### Point defects in crystals that contain phosphorus compared by change in volume per atom and distance to the site's neighbours

The table lists the change in volume per atom and distance to the site's neighbours of 8 point defects in crystals that contain phosphorus. All values were calculated with PBEsol in the unnamed plane-wave code.

```
crystal     crystal structure                                                               defect  change in volume (%)  mean distance to neighbours (Å)
Ga2InP3                 I-4m2                                           Si-doped, cell of 30 atoms                -2.023                             2.28
InP                  wurtzite                                           Re-doped, cell of 36 atoms                -1.396                             2.29
Al2Ga2As3P              P-4m2  Si-doped, +0.5% biaxial strain in the (001) plane, cell of 32 atoms                -0.640                             2.39
MgPt5P                 P4/mmm                                           As-doped, cell of 28 atoms                 1.099                             2.48
In3AsP2                  P3m1                                                             12.5% Ge                 0.925                             2.59
In4AsP3                    Cm                                           Sn-doped, cell of 32 atoms                 1.055                             2.60
BaCd2P2                 P-3m1                                           Sn-doped, cell of 30 atoms                 2.218                             2.81
HgPt5P                 P4/mmm                                           Fe-doped, cell of 28 atoms                -0.489                             2.83
```

A larger distance to the site's neighbours usually goes with a larger change in volume per atom here. This is a tendency, not a strict rule. Fe-doped HgPt5P and As-doped MgPt5P do not fit the tendency. The distance to the site's neighbours is 2.83 Å for Fe-doped HgPt5P and 2.48 Å for As-doped MgPt5P. The change in volume per atom is -0.489 % for Fe-doped HgPt5P and 1.099 % for As-doped MgPt5P, so the change in volume per atom of Fe-doped HgPt5P is smaller. Of all entries, Sn-doped BaCd2P2 shows the largest change in volume per atom (2.218 %). The smallest change in volume per atom belongs to Si-doped Ga2InP3 (-2.023 %). Sn-doped BaCd2P2 and Fe-doped HgPt5P match closely in distance to the site's neighbours (2.81 Å, 2.83 Å). Their change in volume per atom values of 2.218 % and -0.489 % do not.